### Distance to the site's neighbours and change in volume per atom of point defects in crystals that contain silicon: calculated values

The table lists the distance to the site's neighbours and change in volume per atom of 9 point defects in crystals that contain silicon, which I calculated with PET-OMat-S in UPET.

```
crystal	crystal structure	defect	mean distance to neighbours (Å)	change in volume (%)
Si3N4	P6_3/m	4.17% Pb	2.073	2.6
LaRu2Si2	I4/mmm	10% Sb	2.583	2.4
CoSi2	fluorite	Cr-doped, cell of 24 atoms	2.461	2.0
Si7Ge5	Cm	14.3% Ga	2.461	1.5
SiGe4	C2/m	16.7% As	2.535	1.1
TiSi5C6	P3m1	5.56% B	2.037	0.8
NiSi2	fluorite	Re-doped, cell of 48 atoms	2.565	0.2
SiGe7	Amm2	Al-doped, cell of 32 atoms	2.493	0.1
Si5GeN8	I-4	B-doped, cell of 28 atoms	1.614	-2.4
```

There is no clear pattern connecting the change in volume per atom with the distance to the site's neighbours in these data. LaRu2Si2 with 10% Sb has the largest distance to the site's neighbours in the table (2.583 Å), and B-doped Si5GeN8 has the smallest distance to the site's neighbours (1.614 Å).